Using UPET 0.3.1 with PET-MAD-S 1.6, we computed the surface energy and mean nearest-neighbour distance of 8 films with (110) faces. The results are listed in the table.

```
crystal        crystal structure    film  surface energy (J/m²)  mean nearest-neighbour distance (Å)
ZrAg5(110)                P4/mmm   4.1 Å                    1.2                               2.8317
CsKF2(110)                P4/mmm  11.7 Å                    0.1                               2.7349
Cs2SnCl6(110)              Fm-3m   7.3 Å                    0.1                               2.6939
Al2NiCu(110)              P4/mmm  10.4 Å                    1.4                               2.4622
GaAs(110)            zinc blende  16.3 Å                    0.7                               2.4428
VMn(110)               CsCl type  15.9 Å                    3.5                               2.4287
Ti2CN(110)                P4/mmm   6.4 Å                    1.7                               2.0821
MoB(110)                I4_1/amd   6.5 Å                    2.7                               2.0079
```

Crystals with a higher surface energy tended to have a smaller mean nearest-neighbour distance. ZrAg5(110) and Cs2SnCl6(110) went against this. With 1.2 J/m², ZrAg5(110) had a higher surface energy than Cs2SnCl6(110), which had 0.1 J/m². Even so, the mean nearest-neighbour distance of ZrAg5(110), 2.8317 Å, was larger than that of Cs2SnCl6(110), 2.6939 Å.